# Lattice parameter a and effective electron mass of crystals of space group P3m1

For 18 crystals of space group P3m1, lattice parameter a and effective electron mass as calculated with vdW-DF-C09 using SIESTA 5.4.2.

```json
[
  {"crystal": "ZnHgSeS", "a (Å)": 4.033, "electron mass (mₑ)": 0.056},
  {"crystal": "In4Se3S", "a (Å)": 4.005, "electron mass (mₑ)": 0.067},
  {"crystal": "Cd2SeS", "a (Å)": 4.240, "electron mass (mₑ)": 0.085},
  {"crystal": "Zn2TeSe", "a (Å)": 4.152, "electron mass (mₑ)": 0.102},
  {"crystal": "Zn2SeS", "a (Å)": 3.881, "electron mass (mₑ)": 0.129},
  {"crystal": "CdZnS2", "a (Å)": 3.962, "electron mass (mₑ)": 0.143},
  {"crystal": "MgZn2SeS2", "a (Å)": 3.963, "electron mass (mₑ)": 0.163},
  {"crystal": "Mg2SeS", "a (Å)": 4.142, "electron mass (mₑ)": 0.218},
  {"crystal": "ScGe2SbTe5", "a (Å)": 4.210, "electron mass (mₑ)": 0.229},
  {"crystal": "GaBP2", "a (Å)": 3.521, "electron mass (mₑ)": 0.314},
  {"crystal": "Al3As2P", "a (Å)": 3.995, "electron mass (mₑ)": 0.323},
  {"crystal": "Al6AsP5", "a (Å)": 3.912, "electron mass (mₑ)": 0.350},
  {"crystal": "W2Se3S", "a (Å)": 3.263, "electron mass (mₑ)": 0.487},
  {"crystal": "ZrHf2Se5S", "a (Å)": 3.725, "electron mass (mₑ)": 0.509},
  {"crystal": "Al4Te2SeS", "a (Å)": 3.887, "electron mass (mₑ)": 0.595},
  {"crystal": "ScGe2SbSe5", "a (Å)": 3.961, "electron mass (mₑ)": 0.614},
  {"crystal": "ScGe2SbS5", "a (Å)": 3.803, "electron mass (mₑ)": 0.718},
  {"crystal": "Al4Se3S", "a (Å)": 3.709, "electron mass (mₑ)": 0.774}
]
```

Mostly, a crystal with a larger effective electron mass has a smaller lattice parameter a. Al3As2P and Zn2SeS go against this. Al3As2P has the larger effective electron mass (0.323 mₑ against 0.129 mₑ) but a larger lattice parameter a (3.995 Å against 3.881 Å). The tendency also fails for ScGe2SbSe5 and GaBP2: with a larger effective electron mass than GaBP2 (0.614 mₑ against 0.314 mₑ), ScGe2SbSe5 still has a larger lattice parameter a (3.961 Å against 3.521 Å).